# Calculated density of states near the Fermi level and Fermi velocity of crystals that contain tantalum

We calculated the density of states near the Fermi level and Fermi velocity of 15 crystals that contain tantalum with PBE in CP2K 2026.2 and list the results below. Before these calculations, the geometries were relaxed with LDA. The mean atomic mass requires no calculation, since the formula alone fixes it.

\begin{tabular}{lrrr}
\hline
crystal & DOS within 0.2 eV of the Fermi level (states/eV per atom) & mean atomic mass (u) & mean Fermi velocity (×10⁵ m/s) \\
\hline
HfTa2Fe (P4/mmm) & 0.8 & 149 & 4.06 \\
TiTaSi2 (Cmmm) & 0.5 & 71 & 4.61 \\
TaMoN2 (P-3m1) & 0.4 & 76 & 6.20 \\
TiTaGe2 (Amm2) & 0.5 & 94 & 5.90 \\
ZrTaSiN (R3m) & 0.4 & 79 & 4.27 \\
HfTaN2 (P-6m2) & 0.3 & 97 & 5.04 \\
ZrTa2Fe (P4/mmm) & 0.9 & 127 & 3.63 \\
HfTaC2 (R-3m) & 0.3 & 96 & 7.78 \\
YTaC2 (R-3m) & 0.2 & 73 & 5.03 \\
TaW (Cmmm) & 0.7 & 182 & 6.87 \\
TiTaW2 (Cmm2) & 1.1 & 149 & 3.76 \\
ScTa2Fe (P4/mmm) & 0.9 & 116 & 3.51 \\
Ta2MnFe (P4/mmm) & 0.6 & 118 & 3.76 \\
TaAl2Ni (I-4m2) & 0.7 & 73 & 3.22 \\
TaNbC2 (R-3m) & 0.3 & 74 & 7.66 \\
\hline
\end{tabular}

The density of states near the Fermi level ranges from 0.2 states/eV per atom for YTaC2 to 1.1 states/eV per atom for TiTaW2. Crystals with a higher Fermi velocity tend to have a lower density of states near the Fermi level. TaW is an exception: its Fermi velocity is higher than that of ZrTaSiN (6.87 ×10⁵ m/s against 4.27 ×10⁵ m/s), yet its density of states near the Fermi level is higher (0.7 states/eV per atom against 0.4 states/eV per atom). Of the crystals listed, 3 contain carbon. Their density of states near the Fermi level averages 0.3 states/eV per atom, that of the others 0.7 states/eV per atom.